### Density, formation energy and mean nearest-neighbour distance of crystals that contain titanium

Calculated density, formation energy and mean nearest-neighbour distance of 13 crystals that contain titanium. Method r2SCAN, program VASP 6.6.1.

| crystal | density (g/cm³) | formation energy (eV/atom) | mean nearest-neighbour distance (Å) |
|---|---|---|---|
| Sc7Ti (P-6m2) | 3.163 | 0.047 | 3.16 |
| TiS2 (Pbcn) | 3.236 | -1.409 | 2.34 |
| Ti3MoSi8 (Amm2) | 4.555 | -0.427 | 2.48 |
| MgTi2Ga (I-4m2) | 4.607 | -0.103 | 2.77 |
| TiVSi2 (Immm) | 4.716 | -0.417 | 2.53 |
| ZrTi3Se8 (P-4m2) | 4.954 | -1.169 | 2.53 |
| TiSnSe4 (Imma) | 5.285 | -0.805 | 2.61 |
| Ti2NbSiC2 (P-6m2) | 5.407 | -0.870 | 2.24 |
| Zr2HfTiO8 (P2) | 5.501 | -3.676 | 2.01 |
| Ti2Nb3N5 (R-3m) | 7.201 | -1.496 | 2.15 |
| TiNb2N3 (P4/mmm) | 7.220 | -1.424 | 2.17 |
| ZrHf2TiO8 (I-4) | 7.943 | -3.722 | 1.97 |
| TiCo3Ru3Mo (P4mm) | 10.208 | -0.027 | 2.56 |

On the whole, the larger the mean nearest-neighbour distance, the higher the formation energy. An exception is TiSnSe4: its mean nearest-neighbour distance is larger than that of TiVSi2 (2.61 Å against 2.53 Å), yet its formation energy is lower (-0.805 eV/atom against -0.417 eV/atom). Mean nearest-neighbour distance is largest for Sc7Ti (3.16 Å) and smallest for ZrHf2TiO8 (1.97 Å).